Here are 9 silver-doped crystals. For each one the table gives the distance to the site's neighbours and change in volume per atom. These are calculated values, from GFN1-xTB runs in tblite.

| crystal | crystal structure | defect | mean distance to neighbours (Å) | change in volume (%) |
|---|---|---|---|---|
| PtS | P4_2/m | Ag-doped, cell of 32 atoms | 2.3967 | 0.792 |
| SiGe3Sn4 | P3m1 | Ag-doped, cell of 32 atoms | 2.4871 | -1.403 |
| InAs | zinc blende | Ag-doped, cell of 32 atoms | 2.5478 | -1.058 |
| CoSi2 | fluorite | Ag-doped, cell of 24 atoms | 2.5748 | 4.079 |
| Co3RhSi4 | R3 | Ag-doped, +1.6% biaxial strain in the (0001) plane, cell of 32 atoms | 2.6949 | 1.269 |
| Cu2HgBr4 | I-42m | Ag-doped, cell of 35 atoms | 2.7296 | -0.252 |
| Rh | fcc | Ag-doped, cell of 27 atoms | 2.7724 | 1.272 |
| Pd | fcc | Ag-doped, cell of 27 atoms | 2.8412 | 0.727 |
| CdPb3Te4 | R-3m | Ag-doped, cell of 32 atoms | 2.9680 | -2.047 |

Do not look for a pattern between change in volume per atom and distance to the site's neighbours here. The table shows none.